Calculated mean nearest-neighbour distance, lattice parameter b and density of crystals of space group P2/m that contain tellurium

For 10 crystals of space group P2/m that contain tellurium, mean nearest-neighbour distance, lattice parameter b and density were computed with Quantum ESPRESSO at the PBEsol level and are collected below. No calculation enters the mean atomic mass, which is fixed by the formula.

```
crystal      mean nearest-neighbour distance (Å)  b (Å)  mean atomic mass (u)  density (g/cm³)
CaYScTe2Se2                                2.787  4.158                    84             4.88
CaSc2Te2Se2                                2.748  4.042                    78             4.69
ZrNbTe2Se2                                 2.684  3.609                   100             6.68
K12TeSeC2                                  3.034  5.377                    44             1.73
ZrTaTe2Se2                                 2.679  3.611                   114             7.59
NiPdTe2Se2                                 2.468  3.790                    96             7.67
NiPdTe4                                    2.604  3.936                   113             8.14
CaY2Te2Se2                                 2.882  4.237                    90             4.92
Pb6TeSe2S3                                 3.010  4.289                   135             8.06
PtSnTe4                                    2.779  4.053                   137             8.31
```

With 3.034 Å, the mean nearest-neighbour distance of K12TeSeC2 is the largest in the set. At the other end, NiPdTe2Se2 has 2.468 Å. Crystals with a larger mean nearest-neighbour distance tend to have a larger lattice parameter b as well. Compared with NiPdTe2Se2, ZrNbTe2Se2 has a larger mean nearest-neighbour distance (2.684 Å versus 2.468 Å) and yet a smaller lattice parameter b (3.609 Å versus 3.790 Å).